## Computed defect formation energy, maximum shift of a host atom and outward shift of the neighbours for a set of point defects in crystals that contain tantalum

Each row of the table is one of 10 point defects in crystals that contain tantalum, with its defect formation energy, maximum shift of a host atom and outward shift of the neighbours as obtained from PBEsol calculations in VASP.

```
crystal     crystal structure                                             defect  defect formation energy (eV)  max. shift of a host atom (Å)  mean outward shift of neighbours (Å)
Ta4GaSe8                F-43m         Se vacancy (4-fold site), cell of 25 atoms                           2.9                           0.70                                -0.101
Ta6SnPb                  Pm-3                       Pb vacancy, cell of 31 atoms                           3.2                           0.13                                -0.119
TaWO4                    Cmmm                 W-on-Ta antisite, cell of 24 atoms                           1.5                           0.12                                 0.006
Ta2NbN3                  Pmm2          N vacancy (site 2 of 4), cell of 23 atoms                           3.8                           0.09                                -0.024
HfTaSi                   Pnma                       Hf vacancy, cell of 23 atoms                           5.1                           0.09                                -0.027
TiTa3Nb2N6               Amm2         Nb vacancy (site 1 of 2), cell of 23 atoms                           2.8                           0.07                                 0.066
TaNbSe2S2                   –          Se-on-S antisite, sheet, cell of 36 atoms                           0.4                           0.05                                -0.008
TaAl2C2              P6_3/mmc                        C vacancy, cell of 39 atoms                           1.0                           0.05                                 0.015
TiTaNbN3                  P-6                Ta-on-Ti antisite, cell of 36 atoms                           0.3                           0.03                                 0.011
TaNbN2                   Pmm2  Nb-on-Ta antisite (site 2 of 2), cell of 24 atoms                           0.0                           0.01                                 0.009
```

Of the crystals in the table, the Se vacancy in Ta4GaSe8 has the largest maximum shift of a host atom, at 0.70 Å, and the Nb-on-Ta antisite in TaNbN2 has the smallest, at 0.01 Å. Across most of the table, the crystals with a higher defect formation energy are also the ones with a larger maximum shift of a host atom. One exception is the Hf vacancy in HfTaSi compared with the Se vacancy in Ta4GaSe8: its defect formation energy is higher, 5.1 eV against 2.9 eV, but its maximum shift of a host atom of 0.09 Å is smaller than the 0.70 Å of the Se vacancy in Ta4GaSe8. The energies listed are those of neutral defects, with atoms added or removed by exchange with the pure elements.